# Crystals of space group P4_2/mnm: refractive index, mean nearest-neighbour distance, static permittivity and birefringence

The table below lists the refractive index, mean nearest-neighbour distance, static permittivity and birefringence of 7 crystals of space group P4_2/mnm, calculated with r2SCAN in the unnamed code.

| crystal | long-wavelength refractive index | mean nearest-neighbour distance (Å) | static relative permittivity | birefringence, extraordinary less ordinary index |
|---|---|---|---|---|
| MgF2 | 1.4 | 1.981 | 5.10 | 0.01 |
| MgSe | 2.0 | 2.555 | 6.50 | 0.00 |
| BeO | 1.7 | 1.615 | 6.78 | -0.01 |
| MgTe | 2.2 | 2.782 | 7.06 | 0.00 |
| ZnF2 | 1.6 | 2.017 | 7.52 | 0.03 |
| ZnSe | 2.5 | 2.428 | 8.95 | 0.01 |
| ZrO2 | 2.2 | 2.105 | 34.32 | 0.13 |

The data suggest that mean nearest-neighbour distance and refractive index are linked, in the sense that a higher refractive index is mostly found together with a larger mean nearest-neighbour distance. A counterexample is provided by MgSe and ZrO2. The former has the larger mean nearest-neighbour distance, 2.555 Å as opposed to 2.105 Å, but the lower refractive index, 2.0 as opposed to 2.2. The crystals MgTe and BeO mark the two ends of the range in mean nearest-neighbour distance, with 2.782 Å and 1.615 Å, respectively.